Each of the 12 films that contain silicon in the table has its mean nearest-neighbour distance, work function and surface energy from a calculation with PBEsol, run in Quantum ESPRESSO.

| crystal | crystal structure | film | mean nearest-neighbour distance (Å) | work function (eV) | surface energy (J/m²) |
|---|---|---|---|---|---|
| NiSi(010) | Pmmn | 11.4 Å | 2.31 | 5.0 | 1.90 |
| PtSi(001) | Pnma | 8.9 Å | 2.40 | 4.9 | 1.75 |
| VCoNiSi3(11-20) | R3m | 3.8 Å | 2.24 | 4.8 | 2.22 |
| Ni2SiGe(010) | P2_1/m | 3.4 Å | 2.24 | 4.6 | 1.72 |
| Si4GeC(110) | P-1 | 9.2 Å | 2.00 | 4.6 | 1.90 |
| WMoSi2Ge2(100) | C2/m | 4.0 Å | 2.52 | 4.5 | 2.02 |
| MoSiGe(110) | I4mm | 9.2 Å | 2.55 | 4.3 | 2.18 |
| YTaBe2Si2(11-20) | P-3m1 | 3.7 Å | 2.37 | 4.3 | 2.15 |
| HfTiSi4(110) | F222 | 8.5 Å | 2.53 | 4.2 | 2.38 |
| CaPd2Si2(100) | I4/mmm | 4.2 Å | 2.49 | 4.1 | 1.33 |
| ZrTiSi2(100) | Pmn2_1 | 7.4 Å | 2.49 | 3.8 | 2.09 |
| TiSi(010) | Cmmm | 16.5 Å | 2.62 | 3.7 | 1.38 |

There is a tendency for the mean nearest-neighbour distance to be smaller in crystals whose work function is larger. Compare MoSiGe(110) with ZrTiSi2(100): a larger work function for MoSiGe(110) (4.3 eV against 3.8 eV) comes with a larger mean nearest-neighbour distance (2.55 Å against 2.49 Å). The trend also fails for NiSi(010) relative to Si4GeC(110). Although its work function is larger (5.0 eV versus 4.6 eV), NiSi(010) has a mean nearest-neighbour distance of 2.31 Å, which is larger than the 2.00 Å of Si4GeC(110). NiSi(010) has the largest work function in the table, 5.0 eV, and TiSi(010) has the smallest, at 3.7 eV. Averaged over the 3 crystals that contain titanium, the work function is 3.9 eV. For the remaining crystals it is 4.6 eV.